Computed values of maximum atomic spin moment, mean nearest-neighbour distance and density of states near the Fermi level for films with (001) faces

The 12 films with (001) faces in the table below are compared by their maximum atomic spin moment, mean nearest-neighbour distance and density of states near the Fermi level, which were computed with VASP at the PBEsol level.

| crystal | crystal structure | film | max. spin moment of an atom (μB) | mean nearest-neighbour distance (Å) | DOS within 0.2 eV of the Fermi level (states/eV per atom) |
|---|---|---|---|---|---|
| FeSb2(001) | Pnnm | 4.7 Å | 1.93 | 2.4130 | 0.74 |
| Ni(001) | fcc | 8.7 Å | 0.71 | 2.4139 | 1.69 |
| CoPd(001) | – | 9 Å, Pd at the surface | 1.96 | 2.4828 | 1.30 |
| Ir2Ru3O10(001) | – | 8 Å, Ir at the surface | 0.17 | 1.9019 | 0.86 |
| MnCo3(001) | – | 8 Å, Mn at the surface | 2.83 | 2.4317 | 1.28 |
| Ti3Au4Hg2(001) | – | 13 Å, Hg at the surface | 0.47 | 2.8089 | 0.72 |
| NiPd(001) | – | 9 Å, Pd at the surface | 0.82 | 2.4939 | 1.51 |
| CrSb2(001) | Pnnm | 4.7 Å | 3.45 | 2.6225 | 0.51 |
| CrB(001) | – | 9 Å, Cr at the surface | 1.25 | 1.9336 | 0.75 |
| FeNi2Ru(001) | – | 8 Å, Ru at the surface | 2.63 | 2.4024 | 1.29 |
| FeB(001) | Cmcm | 5.9 Å | 1.69 | 1.9183 | 0.80 |
| AlCoRu(001) | Cmcm | 8.5 Å | 1.58 | 2.4110 | 1.15 |

In this table, the density of states near the Fermi level and the maximum atomic spin moment do not seem to be related in any clear way. At 1.69 states/eV per atom, the density of states near the Fermi level of Ni(001) is the highest in the table, whereas CrSb2(001) has the lowest density of states near the Fermi level, with 0.51 states/eV per atom.